# Calculated minimum direct gaps of crystals of three elements

This table presents the minimum direct gaps of 11 crystals of three elements. The values were computed with HSE06@PBE using GPAW 26.7.0. All calculations start from geometries that had been relaxed with PBEsol. The column for mean atomic mass follows from the formula of each crystal and does not depend on the calculations.

```
crystal,mean atomic mass (u),minimum direct gap (eV)
Sn2CO2 (I-4m2),56,1.34
Si3PbC4 (Cm),42,2.50
SiGe3C4 (P-43m),37,2.52
CsAu3O2 (P-3m1),126,2.70
SrSnO2 (P2_1/m),60,2.79
PbICl (half-Heusler),123,3.62
RbAgCl2 (P4/mmm),66,3.78
GaBiO3 (R-3),65,4.23
ZnSiO3 (R-3c),28,4.88
Cs2PtF6 (Fm-3m),64,4.92
Ba2ClF3 (R3m),61,7.45
```

The minimum direct gap is largest for Ba2ClF3, with 7.45 eV, and smallest for Sn2CO2, with 1.34 eV. In these data the mean atomic mass shows no consistent dependence on the minimum direct gap. The 3 crystals that contain carbon have a mean minimum direct gap of 2.12 eV, compared with 4.30 eV for the others.